### On the minimum direct gaps of crystals that contain phosphorus

For 11 crystals that contain phosphorus, the minimum direct gaps were calculated with HISS in the unnamed code, and the results are collected in the following table. The structures used here had previously been relaxed with r2SCAN. The column of mean atomic masses is derived from the formulae and does not depend on the calculations.

\begin{tabular}{lrr}
\hline
crystal & mean atomic mass (u) & minimum direct gap (eV) \\
\hline
Li3PS4 (I-42m) & 22.5 & 4.6 \\
BeAl2SiP4 (I-42m) & 26.9 & 2.4 \\
Al3GaInP5 (R3m) & 42.0 & 2.6 \\
Al3SbAsP (P3m1) & 51.4 & 1.7 \\
Ga4In3P7 (R3m) & 60.0 & 2.0 \\
Ag3PS4 (I-42m) & 60.4 & 3.0 \\
Ga6SbAs3P2 (P3m1) & 68.9 & 0.6 \\
Y2CuPSe2 (I-4m2) & 71.7 & 2.5 \\
GaIn4As2P3 (Imm2) & 77.2 & 1.3 \\
GaIn4Sb2P3 (Imm2) & 86.5 & 0.7 \\
Ga6Sb5P (Pmm2) & 88.2 & 1.0 \\
\hline
\end{tabular}

The largest minimum direct gap in the table is found for Li3PS4 (4.6 eV), and the smallest minimum direct gap for Ga6SbAs3P2 (0.6 eV). In general, a larger minimum direct gap is accompanied by a lower mean atomic mass, although the relation is not strict.

An exception is provided by Ag3PS4 and BeAl2SiP4. The minimum direct gap is larger for Ag3PS4, at 3.0 eV compared with 2.4 eV, yet the mean atomic mass of Ag3PS4 is higher, at 60.4 u compared with 26.9 u. A further exception is provided by Y2CuPSe2 and Al3SbAsP. The larger minimum direct gap is found for Y2CuPSe2 (2.5 eV against 1.7 eV), yet its mean atomic mass of 71.7 u is higher than the 51.4 u obtained for Al3SbAsP.